We list below the Fermi velocity and density of 10 crystals that contain aluminium. None of these numbers is measured: all come from OFR2 calculations run in VASP 6.6.1.

```
crystal   structure  mean Fermi velocity (×10⁵ m/s)  density (g/cm³)
Hf2AlC         R-3m                           5.593           10.084
AlRu      CsCl type                           5.664            8.064
Li2AlPt       F-43m                           8.624            7.221
TaAl3        I4/mmm                           3.234            7.009
Zr2TiAl      P4/mmm                           3.239            5.465
V2Al         I4/mmm                           2.848            5.148
AlBSbAs         R3m                           3.881            4.619
Li2AlPd       F-43m                           8.519            4.405
Ti2AlC         R-3m                           4.169            4.055
TiAl3    Cu3Au type                           5.212            3.488
```

The density ranges from 3.488 g/cm³ for TiAl3 up to 10.084 g/cm³ for Hf2AlC. For these crystals, the Fermi velocity does not rise or fall in any regular way with the density. The 3 crystals that contain titanium have a mean density of 4.336 g/cm³, the others one of 6.650 g/cm³.